Using VASP with r2SCAN, I calculated the minimum optical phonon frequency, elastic constant C33 and formation energy of 6 crystals that contain niobium, and these are the values.

```
crystal,min. optical phonon at Γ (cm⁻¹),C33 (GPa),formation energy (eV/atom)
NbPbAsO6 (P312),-43.3,117,-1.93
KNbO3 (R3m),187.0,234,-2.83
NbSiAs (P4/nmm),101.0,320,-0.65
NbS (NiAs type),146.7,352,-1.08
NbSi2 (I4/mmm),257.2,414,-0.42
NbN (I4_1md),220.2,647,-1.35
```

- Crystals with a higher elastic constant C33 mostly have a higher minimum optical phonon frequency as well.
- One exception is NbSiAs: its elastic constant C33 is higher than that of KNbO3 (320 GPa against 234 GPa), yet its minimum optical phonon frequency is lower (101.0 cm⁻¹ against 187.0 cm⁻¹).
- The highest elastic constant C33 I found is that of NbN (647 GPa). The lowest elastic constant C33 is that of NbPbAsO6 (117 GPa).

Where the table gives a negative phonon frequency, the frequency is in fact imaginary, which tells me the structure is not stable in this form.